# Calculated band gaps of crystals that contain cadmium

We calculated the band gaps of 12 crystals that contain cadmium with HSE06, using VASP 6.6.1, and the results are listed below. Before running these calculations, we relaxed all structures with PBE. We list the mean atomic mass for reference. It is obtained from the formula alone.

| crystal | structure | mean atomic mass (u) | band gap (eV) |
|---|---|---|---|
| CdTe | NiAs type | 120.00 | 0.00 |
| CdSe | P3_221 | 95.69 | 0.84 |
| CdSe | P6_3/mmc | 95.69 | 1.20 |
| ZnCd3Sn2Se5S | P3m1 | 88.91 | 1.05 |
| MgCd4TeS4 | I-4m2 | 72.98 | 1.48 |
| Mg2ZnCdSe4 | P-42m | 67.79 | 2.55 |
| Mg3CdSe4 | P-43m | 62.65 | 2.90 |
| Ba3CdSb2O9 | P-3m1 | 60.79 | 1.50 |
| MgCdW2O8 | P2 | 52.70 | 4.56 |
| ZnCdO2 | Pmc2_1 | 52.45 | 1.53 |
| CdTiO3 | R-3 | 41.65 | 4.51 |
| CaCdCo4O8 | F-43m | 36.87 | 3.67 |

MgCdW2O8 comes out on top in band gap, at 4.56 eV, while CdTe sits at the bottom with 0.00 eV. If you compare pairs of crystals, the one with the higher mean atomic mass mostly has the smaller band gap.

An example that breaks the pattern: Mg2ZnCdSe4 (mean atomic mass 67.79 u, band gap 2.55 eV) and Ba3CdSb2O9 (mean atomic mass 60.79 u, band gap 1.50 eV). Although the mean atomic mass of Mg2ZnCdSe4 is higher, its band gap is larger. MgCdW2O8 and ZnCdO2 have nearly the same mean atomic mass (52.70 u and 52.45 u), but their band gap differs clearly: 4.56 eV against 1.53 eV.